## Density and volume per atom for a set of crystals that contain ruthenium

Here are calculated values for 15 crystals that contain ruthenium, covering density and volume per atom, obtained with SevenNet-l3i5 using SevenNet 0.13.0. The mean atomic mass in the table is not a calculated result but follows directly from the formula.

```
crystal	structure	density (g/cm³)	volume per atom (Å³)	mean atomic mass (u)
Sc2AlRuO6	P4/mmm	4.907	10.624	31
TiRuO4	Cmmm	5.465	10.783	35
RuWMoB2	Cmmm	11.836	11.293	80
Co5CuRu	P-6m2	9.338	11.667	66
LaFe2RuO6	R3	6.130	12.127	45
CaRu2PbO6	I-42m	7.363	12.301	55
Ca2NbRuO6	P4/mmm	4.803	12.795	37
Sr2ZrRuO6	Amm2	5.614	13.710	46
Al4CuRu	Cmmm	5.324	14.168	45
RuPb2O4	I4/mmm	9.509	14.455	83
Sr2RuBiO6	P4/mmm	6.573	14.684	58
RuP2	Pnnm	6.122	14.738	54
RuMo7	Im-3m	10.184	15.750	97
HfRuSi2	Pmma	8.799	15.839	84
HfRu2W	Pmmm	14.335	16.347	141
```

On the whole, a higher mean atomic mass goes along with a larger volume per atom in this set. One pair that goes against the trend is RuWMoB2 and Al4CuRu. The mean atomic mass is 80 u for RuWMoB2 and 45 u for Al4CuRu, while the volume per atom is 11.293 Å³ and 14.168 Å³, so the volume per atom of RuWMoB2 is smaller despite its higher mean atomic mass. Looking at the volume per atom, the extremes are HfRu2W at 16.347 Å³ and Sc2AlRuO6 at 10.624 Å³.